**Calculated surface energy and band gap of films that contain oxygen**

We calculated the surface energy and band gap of 8 films that contain oxygen with PBEsol, using the unnamed plane-wave code, and the results are given below.

```json
[
  {"crystal": "IrO2(101)", "crystal structure": "rutile", "film": "10.3 Å", "surface energy (J/m²)": 1.94, "band gap (eV)": 0.0},
  {"crystal": "Pt3O4(111)", "crystal structure": "Pm-3n", "film": "4.8 Å", "surface energy (J/m²)": 1.76, "band gap (eV)": 0.0},
  {"crystal": "RuO2(110)", "crystal structure": "rutile", "film": "6.3 Å", "surface energy (J/m²)": 1.35, "band gap (eV)": 0.0},
  {"crystal": "SrSnO3(001)", "crystal structure": "Pnma", "film": "8.6 Å", "surface energy (J/m²)": 1.26, "band gap (eV)": 1.3},
  {"crystal": "Mg2ZnCdO4(11-20)", "crystal structure": "P3m1", "film": "8.3 Å", "surface energy (J/m²)": 1.06, "band gap (eV)": 1.5},
  {"crystal": "ThZrTiO6(010)", "crystal structure": "Cm", "film": "5.8 Å", "surface energy (J/m²)": 1.04, "band gap (eV)": 3.2},
  {"crystal": "Ca2CuCl2O2(100)", "crystal structure": "I4/mmm", "film": "3.8 Å", "surface energy (J/m²)": 0.66, "band gap (eV)": 0.0},
  {"crystal": "RbReO4(001)", "crystal structure": "I4_1/a", "film": "16.2 Å", "surface energy (J/m²)": 0.14, "band gap (eV)": 4.3}
]
```

For surface energy, the extremes were IrO2(101) at 1.94 J/m² and RbReO4(001) at 0.14 J/m². Crystals with a higher surface energy mostly had a smaller band gap. One exception was SrSnO3(001): its surface energy was higher than that of Ca2CuCl2O2(100) (1.26 J/m² against 0.66 J/m²), yet its band gap was larger (1.3 eV against 0.0 eV).